### Density and volume per atom of crystals that contain arsenic

Here we compare density and volume per atom for 8 crystals that contain arsenic. The values come from calculations with r2SCAN, run in the unnamed plane-wave code. The calculations do not give the mean atomic mass. It follows directly from the formula.

```
crystal     structure  mean atomic mass (u)  density (g/cm³)  volume per atom (Å³)
Al4AsN3         P-43m                    28            3.591                 13.00
MnAs      zinc blende                    65            4.607                 23.40
B4As3N           Amm2                    35            4.996                 11.72
Ga4As3P            Pm                    67            5.023                 22.09
B4As3N          I-42m                    35            5.147                 11.37
Ga3InAs4        P-43m                    78            5.365                 24.13
SiAs3      Cu3Au type                    63            5.722                 18.34
Lu2AsP         P4/mmm                   114            8.620                 21.95
```

Look at volume per atom and mean atomic mass side by side. A larger volume per atom usually comes with a higher mean atomic mass. Not every crystal fits. MnAs has a larger volume per atom than Lu2AsP (23.40 Å³ against 21.95 Å³), but a lower mean atomic mass (65 u against 114 u).